Calculated maximum zone-centre phonon frequency without LO shift and electronic permittivity of crystals of three elements

For 16 crystals of three elements, the maximum zone-centre phonon frequency without LO shift and electronic permittivity listed here come from calculations with r2SCAN, carried out in the unnamed code.

```
crystal   structure  max. phonon at Γ, no LO shift (cm⁻¹)  electronic relative permittivity
LiHO            R3m                                3697.7                             2.408
LaH2F        P6/mmm                                1130.1                             3.563
Si2GeN4          P1                                1023.0                             4.258
Si5GeN8        R-3m                                 954.9                             5.125
LuTa3O9        Pnma                                 909.3                             5.120
ZnSiO3          R-3                                 793.8                             3.539
Hf3SnO8       P-43m                                 735.2                             4.729
CaSiF6        Fm-3m                                 717.4                             1.784
Mg3ZnO4      P4/mmm                                 622.0                             3.400
Sc3In2N5       Immm                                 614.4                             8.610
YIn2N3        P-3m1                                 580.5                             8.425
AlAgS2     P6_3/mmc                                 494.0                             6.352
Al4AsP3        Amm2                                 430.7                             7.534
Zn7CdS8        P3m1                                 348.3                             5.456
AlCuTe2       I-42d                                 319.3                             8.575
Zn5CdTe6       P31m                                 182.5                             7.622
```

Broadly speaking, a higher maximum zone-centre phonon frequency without LO shift goes hand in hand with a lower electronic permittivity in this table. The trend does not always hold. Si2GeN4 has a higher maximum zone-centre phonon frequency without LO shift than CaSiF6 (1023.0 cm⁻¹ against 717.4 cm⁻¹), yet its electronic permittivity is higher: 4.258 compared with 1.784. Taken as a group, the 3 crystals that contain aluminium reach an average electronic permittivity of 7.487, whereas the rest average 4.926.